Calculations with rev-vdW-DF2, run in VASP 6.6.1, provide the density, minimum direct gap, formation energy and mean nearest-neighbour distance of the 14 crystals that contain tellurium listed below.

```
crystal      structure  density (g/cm³)  minimum direct gap (eV)  formation energy (eV/atom)  mean nearest-neighbour distance (Å)
W2Te3Se          P-6m2            9.501                      0.6                     -0.1541                               2.6910
InGeTe3          P-31m            5.934                      0.5                     -0.1633                               2.6581
SnPb4Te4Se         R3m            7.731                      0.5                     -0.4075                               3.1890
WMoTe2S2            Cm            7.472                      1.1                     -0.5455                               2.5136
WMo3Te6Se2          Pm            7.974                      0.8                     -0.3039                               2.6392
Bi2Te2Se           R3m            7.652                      0.4                     -0.2665                               3.0427
Zn5Sn3TeSe7         Pm            5.119                      1.4                     -0.4010                               2.5078
ScSb3Te2Se4         Cm            5.795                      0.8                     -0.5819                               2.8288
Sc4Te3S3            Cm            4.352                      0.3                     -1.5561                               2.6864
Mg2Al2Te2S3      P-3m1            3.482                      2.6                     -1.0838                               2.4374
Zn3HgTe4           R3m            6.159                      0.2                     -0.3177                               2.6785
W3MoTe4Se4        P3m1            8.900                      0.6                     -0.3141                               2.6287
ScGe2SbTe5        P3m1            6.010                      0.4                     -0.4129                               2.9319
W2Te3Se           C2/m            9.423                      1.0                     -0.1617                               2.6437
```

As a rule, those crystals whose formation energy is higher also have a density that is higher. Not every crystal fits. InGeTe3 has a higher formation energy than SnPb4Te4Se (-0.1633 eV/atom against -0.4075 eV/atom), but a lower density (5.934 g/cm³ against 7.731 g/cm³). Zn5Sn3TeSe7 and WMoTe2S2 also run against the tendency: the formation energy is higher for Zn5Sn3TeSe7, at -0.4010 eV/atom compared with -0.5455 eV/atom, while the density of Zn5Sn3TeSe7, 5.119 g/cm³, is lower than that of WMoTe2S2, 7.472 g/cm³. Splitting the table into the 3 crystals that contain sulfur and the remainder gives mean formation energies of -1.0618 eV/atom and -0.3168 eV/atom, respectively.